Calculations with WC, run in GPAW 26.7.0, supply the Fermi velocity and density of states near the Fermi level of the 8 crystals of three elements in the table. The crystal structures rest on a relaxation with rev-vdW-DF2, carried out before the present calculations. The mean atomic mass in the table follows from the formula and not from the calculations.

```
crystal  structure  mean Fermi velocity (×10⁵ m/s)  DOS within 0.2 eV of the Fermi level (states/eV per atom)  mean atomic mass (u)
TaSeS          R3m                             2.7                                                      0.776                    97
ReSeS          R3m                             3.3                                                      0.741                    99
SiSbI         P3m1                             5.6                                                      0.469                    92
MnSnN2        P3m1                             3.3                                                      0.428                    50
SiSbBr        P3m1                             4.5                                                      0.354                    77
AlCuTe2       Amm2                             8.7                                                      0.245                    86
AlCuSe2       Amm2                             8.5                                                      0.198                    62
AlCuS2        Amm2                             8.5                                                      0.166                    39
```

At the top of the range in density of states near the Fermi level stands TaSeS with 0.776 states/eV per atom. At the bottom stands AlCuS2 with 0.166 states/eV per atom. A higher density of states near the Fermi level usually goes with a lower Fermi velocity, although the trend is not strict. One exception involves AlCuTe2 and AlCuS2. Although AlCuTe2 has the higher density of states near the Fermi level, with 0.245 states/eV per atom against 0.166 states/eV per atom, its Fermi velocity of 8.7 ×10⁵ m/s is higher than that of AlCuS2, 8.5 ×10⁵ m/s. The density of states near the Fermi level climbs step by step as one element descends its group: AlCuS2 0.166 states/eV per atom, AlCuSe2 0.198 states/eV per atom, AlCuTe2 0.245 states/eV per atom.